## Bulk modulus, elastic constant C11 and longitudinal speed of sound in crystals of two elements, calculated values

Values of bulk modulus, elastic constant C11 and longitudinal speed of sound for 17 crystals of two elements. They were calculated in VASP with r2SCAN. The column for mean atomic mass is not computed. It is taken from the chemical formula.

```
crystal     structure  bulk modulus (GPa)  mean atomic mass (u)  C11 (GPa)  longitudinal speed of sound (km/s)
IrO2             Pa-3                 326                    75        498                                 6.5
SO3              R-3c                 202                    20        438                                10.9
FeNi           P4/mmm                 193                    57        349                                 5.9
TaSi        rock salt                 170                   105        407                                 5.2
YB2            P6/mmm                 167                    37        367                                 8.6
V2Al           I4/mmm                 161                    43        254                                 7.6
AgO          P4_2/mmc                 120                    62        141                                 4.3
Al2Au    antifluorite                 119                    84        162                                 4.8
CdSe        rock salt                  70                    96        120                                 4.1
WSe3           P6/mmm                  63                   105        129                                 4.4
MgS       zinc blende                  61                    28         77                                 6.6
MgS          wurtzite                  61                    28         92                                 6.6
AlF3             R-3c                  48                    21        123                                 6.6
Si3Sb4          P-43m                  47                    82         77                                 4.2
ZrS2            Fd-3m                  44                    52         73                                 4.8
La3Al      Cu3Au type                  39                   111         59                                 3.3
InF3             R-3c                  24                    43         44                                 3.3
```

For IrO2 and AlF3, the longitudinal speed of sound is close (6.5 km/s, 6.6 km/s). The mean atomic mass is 75 u for IrO2 and 21 u for AlF3. A higher longitudinal speed of sound mostly goes with a lower mean atomic mass in this table. TaSi goes against this: its longitudinal speed of sound is higher than that of InF3 (5.2 km/s against 3.3 km/s), yet its mean atomic mass is higher (105 u against 43 u). Mean longitudinal speed of sound: 7.2 km/s for the 4 crystals that contain sulfur, 5.3 km/s for the rest.